Calculated formation energy, mean nearest-neighbour distance and density of crystals that contain bismuth

For 18 crystals that contain bismuth, the table gives the formation energy, mean nearest-neighbour distance and density. These are calculated values, obtained with MACE-MPA-0 in MACE 0.3.16. The column with the mean atomic mass needs no calculation, since it follows from the formula.

\begin{tabular}{lrrrr}
\hline
crystal & formation energy (eV/atom) & mean nearest-neighbour distance (Å) & density (g/cm³) & mean atomic mass (u) \\
\hline
KLi6BiO6 (R-3m) & -1.81 & 2.071 & 4.0 & 28 \\
Ga2In2BiP3 (Cm) & -0.17 & 2.505 & 5.3 & 84 \\
Na2Bi2SeS3 (Imm2) & -0.73 & 2.841 & 5.3 & 80 \\
NaZr2BiO6 (P4mm) & -2.66 & 2.125 & 5.6 & 51 \\
Ge2BiSbTeSe4 (Cm) & -0.22 & 2.670 & 5.7 & 102 \\
BaCaYBiO6 (F-43m) & -2.44 & 2.307 & 5.9 & 57 \\
Ba4Bi3 (I-43d) & -0.93 & 3.601 & 6.1 & 168 \\
La2AlBiO6 (P-6m2) & -2.84 & 2.158 & 6.3 & 61 \\
InBiO3 (Cm) & -1.51 & 2.121 & 7.2 & 74 \\
MgZnBi4O12 (Pm) & -1.16 & 2.118 & 7.3 & 62 \\
AlBiO3 (P4mm) & -2.25 & 1.949 & 7.6 & 57 \\
LuTi2BiO6 (P4/mmm) & -2.64 & 2.097 & 8.0 & 58 \\
Ge2Bi2O7 (Fd-3m) & -1.61 & 2.029 & 8.3 & 61 \\
LuYBiAs (R3m) & -1.15 & 2.950 & 8.4 & 137 \\
TaPb2BiO6 (Amm2) & -1.86 & 2.085 & 8.5 & 90 \\
TaBiO4 (I4\_1/a) & -2.38 & 1.989 & 9.2 & 76 \\
PdPt3Bi8 (R-3) & -0.26 & 2.820 & 12.3 & 197 \\
LiPtRhBi (F-43m) & -0.28 & 2.804 & 12.6 & 128 \\
\hline
\end{tabular}

The formation energy spans from -2.84 eV/atom for La2AlBiO6 to -0.17 eV/atom for Ga2In2BiP3. On the whole, a higher mean atomic mass goes with a higher formation energy, but not in every case. The trend does not hold for La2AlBiO6 and KLi6BiO6. With 61 u against 28 u, La2AlBiO6 has the higher mean atomic mass, and still its formation energy, at -2.84 eV/atom, is lower than that of KLi6BiO6, at -1.81 eV/atom. Averaged over the 11 crystals that contain oxygen, the formation energy is -2.11 eV/atom. For the rest of the table it is -0.53 eV/atom. For La2AlBiO6 and MgZnBi4O12, the mean atomic mass hardly differs (61 u against 62 u), whereas the formation energy does (-2.84 eV/atom against -1.16 eV/atom).